# Band gaps of crystals that contain magnesium

SCAN calculations in VASP gave the band gaps listed here for 17 crystals that contain magnesium. Each structure was first relaxed with PBEsol. No calculation is needed for the mean atomic mass: the formula gives it. Not all of these crystals need be makeable: such calculations do not show this, and some exist only on paper.

| crystal | mean atomic mass (u) | band gap (eV) |
|---|---|---|
| MgZr2PbO6 (P4/mmm) | 51.0 | 2.16 |
| MgSO4 (Cmcm) | 20.1 | 6.39 |
| MgNiAsCl (P-6m2) | 48.3 | 0.00 |
| LaMgScO4 (I4mm) | 38.9 | 3.23 |
| MgZn2CuO4 (P3m1) | 35.3 | 0.00 |
| BaMgBiCl (P4/nmm) | 101.5 | 0.00 |
| MgZnAsCl (P3m1) | 50.0 | 0.00 |
| Mg2SiSnN4 (I-42m) | 31.4 | 1.75 |
| Mg4Zn3O7 (R-3m) | 29.0 | 3.45 |
| Mg2AsCl (R3m) | 39.7 | 0.31 |
| Mg2OsH6 (Fm-3m) | 27.2 | 3.74 |
| MgSiN2 (P3m1) | 20.1 | 2.01 |
| MgZn4Te2Se3 (R3m) | 77.8 | 1.20 |
| Mg2Co3Pt3C2 (P-4m2) | 83.5 | 0.00 |
| MgTaNbO6 (P4_2nm) | 43.8 | 2.90 |
| MgHgTe10 (C2/m) | 125.1 | 0.00 |
| MgGeS3 (R-3) | 38.6 | 1.15 |

In most pairs of crystals, the one with the higher mean atomic mass has the smaller band gap. MgZr2PbO6 goes against this: its mean atomic mass is higher than that of MgZn2CuO4 (51.0 u against 35.3 u), yet its band gap is larger (2.16 eV against 0.00 eV).